The calculations used SevenNet-0 as implemented in SevenNet. They were carried out for 13 crystals that contain tin. The table gives the resulting maximum zone-centre phonon frequency without LO shift and volume per atom. Unlike the other columns, the mean atomic mass is fixed by the formula.

```
crystal    structure  max. phonon at Γ, no LO shift (cm⁻¹)  mean atomic mass (u)  volume per atom (Å³)
SrSc2SnO6        R32                                   689                    39                 13.42
HfSnO4         P-4m2                                   667                    60                 11.67
MgSnBi2O6         Cm                                   627                    66                 14.27
TiSnSe4         Imma                                   241                    80                 25.62
MoSnPbO6        P312                                   695                    58                 15.14
Sn3Sb          I-42d                                   110                   119                 29.05
CaCu2Sn2      P4/nmm                                   193                    81                 21.54
ScTaSn2O6       Pmm2                                   755                    56                 14.25
BaSnO2F2         R3m                                   610                    54                 15.25
ZnSnO2      I4_1/amd                                   400                    54                 13.59
CuAgSn2         P3m1                                   128                   102                 21.55
HfSnPb2O6       P4mm                                   739                    81                 14.38
Si3Ge3Sn4        R3m                                   377                    78                 27.24
```

No crystal in the table exceeds the maximum zone-centre phonon frequency without LO shift of ScTaSn2O6, which is 755 cm⁻¹. None falls below that of Sn3Sb, which is 110 cm⁻¹. The table shows a tendency. A higher maximum zone-centre phonon frequency without LO shift usually comes with a smaller volume per atom. Compare MoSnPbO6 with ZnSnO2. MoSnPbO6 has the higher maximum zone-centre phonon frequency without LO shift of the two, 695 cm⁻¹ against 400 cm⁻¹. Its volume per atom is still larger, 15.14 Å³ against 13.59 Å³. This pair is an exception. Taken together, the 8 crystals that contain oxygen average 648 cm⁻¹ in maximum zone-centre phonon frequency without LO shift. The remaining crystals average 210 cm⁻¹. Whether all of these crystals can be made is not settled by calculations of this kind. Some are known only on paper.